We report the Poisson's ratio and bulk modulus of 18 crystals that contain lead. Every value results from a calculation with PBEsol in the unnamed plane-wave code.

```
crystal	structure	Poisson's ratio	bulk modulus (GPa)
CaPbH4	Pmn2_1	0.307	40
WPbS4	I4_1/a	0.371	41
SnPbTe2	Pmm2	0.235	43
In3Pb	Cmmm	0.432	45
Pb6Te2Se3S	P3m1	0.263	51
CdPbAsP	Cc	0.319	53
Pb7Te2S5	C2/m	0.267	53
GeSnPb2Se4	P4/mmm	0.252	56
Pb3SeS2	P-3m1	0.266	58
Ge7Pb	Pmm2	0.245	58
Sn3PbSeS3	Immm	0.274	60
MgPbSeS	P4/mmm	0.258	60
PbSnS2	P4/mmm	0.276	61
La2ZrPbO6	R-3	0.296	94
Lu2Pb2O7	C2/m	0.387	97
Au2Pb	I4_1/amd	0.396	106
ScTaPb2O6	P2_1/c	0.323	169
Si5PbN8	R-3m	0.200	252
```

The table spans bulk modulus values between 40 GPa, for CaPbH4, and 252 GPa, for Si5PbN8. In this set, the bulk modulus does not follow the Poisson's ratio in any evident way. Averaged over the 3 crystals that contain oxygen, the bulk modulus is 120 GPa. The other crystals give a mean of 69 GPa. CdPbAsP and ScTaPb2O6 have nearly the same Poisson's ratio (0.319 and 0.323) but clearly different bulk modulus (53 GPa and 169 GPa).